# Data on crystals that contain arsenic: volume per atom, density and minimum direct gap

Listed here are 19 crystals that contain arsenic together with their volume per atom, density and minimum direct gap, which were computed with vdW-DF-C09 using SIESTA. Unlike the other columns, the mean atomic mass is derived from the formula rather than calculated.

```
crystal       structure  mean atomic mass (u)  volume per atom (Å³)  density (g/cm³)  minimum direct gap (eV)
Li6NbAsO8            P2                 21.09                 9.063            3.864                     3.02
LiScAs2O7            C2                 28.52                12.499            3.789                     3.27
Al3AsPN            Imm2                 33.47                17.469            3.182                     0.47
GaBAs2              R3m                 57.59                18.437            5.187                     0.44
Al6AsP5            P3m1                 32.64                21.323            2.542                     2.01
Mg3As2            P-3m1                 44.55                21.437            3.451                     0.92
Ga7As3P4            R3m                 59.77                21.802            4.552                     0.87
Al7As3P4            R3m                 38.40                21.943            2.905                     2.05
AlGa3As2P2           Cm                 55.99                22.007            4.225                     1.17
Ga7InAs3P5           Cm                 61.41                22.314            4.570                     0.88
Ga6SbAsP4          C222                 61.58                22.431            4.558                     0.71
Al3As2P            P3m1                 43.63                22.541            3.214                     2.19
Al6SbAsP4          C222                 40.21                22.624            2.951                     1.13
AlAs        zinc blende                 50.95                23.267            3.636                     1.98
GaAlAs2             R3m                 61.64                23.285            4.396                     0.82
Al4SbAs3           Amm2                 56.81                24.809            3.802                     0.83
AlIn3As4          P-43m                 83.89                27.302            5.102                     0.17
SbAsTe2Se           R3m                106.17                28.472            6.192                     0.25
Ba3SbAs           Pm-3m                121.73                44.988            4.493                     0.24
```

The mean atomic mass and the minimum direct gap tend to move in opposite directions: where the mean atomic mass is higher, the minimum direct gap is mostly smaller. This is not without exceptions. AlGa3As2P2, whose mean atomic mass of 55.99 u is higher than that of Al3AsPN (33.47 u), has a minimum direct gap of 1.17 eV, which is larger than the 0.47 eV of Al3AsPN. A further exception concerns GaAlAs2 and GaBAs2: GaAlAs2 has the higher mean atomic mass of the two, 61.64 u against 57.59 u, yet its minimum direct gap is larger than that of GaBAs2, with 0.82 eV compared with 0.44 eV. For the 5 crystals that contain antimony, the mean minimum direct gap comes to 0.63 eV, and for the others to 1.45 eV. The minimum direct gap is largest for LiScAs2O7, at 3.27 eV, and smallest for AlIn3As4, at 0.17 eV.

The calculations do not establish that each of these crystals can be made, and some of them have so far existed only on paper.